For 11 crystals that contain oxygen, the band gaps below were calculated with LDA in VASP. Structures: relaxed with HSE06 before the calculations reported here. The mean atomic mass is not a calculated result. It follows from the formula.

```
crystal	band gap (eV)	mean atomic mass (u)
ScTaPb2O6 (Fm-3m)	2.481	73.63
TiSiO4 (P2_1)	3.609	23.32
ScNbO4 (I4_1/a)	3.397	33.64
TaVBi2O8 (I-4m2)	2.777	64.82
TiSi3O8 (P3m1)	4.278	21.68
Zn2GaNO2 (Cmc2_1)	1.115	41.08
HfSiO4 (F-43m)	4.697	45.10
TaVBi2O8 (P2/c)	2.614	64.82
SnPbO3 (I4/mcm)	1.658	74.78
SiGeN2O (Cc)	3.902	28.95
ScTaPb2O6 (I4/m)	2.274	73.63
```

As a tendency, the mean atomic mass is lower where the band gap is larger. The tendency does not hold for ScTaPb2O6 (Fm-3m) against Zn2GaNO2. With a band gap of 2.481 eV against 1.115 eV, ScTaPb2O6 (Fm-3m) still has a mean atomic mass of 73.63 u, which is higher than the 41.08 u of Zn2GaNO2. Compare HfSiO4 with TiSiO4 as well. The band gap of HfSiO4 is larger (4.697 eV versus 3.609 eV), while its mean atomic mass is higher (45.10 u versus 23.32 u), which is another exception. HfSiO4 has the largest band gap in the table, 4.697 eV. Zn2GaNO2 has the smallest band gap, 1.115 eV. LDA usually gives band gaps smaller than the measured values. Calculations of this kind do not establish that all these crystals can be made, and some are known only on paper.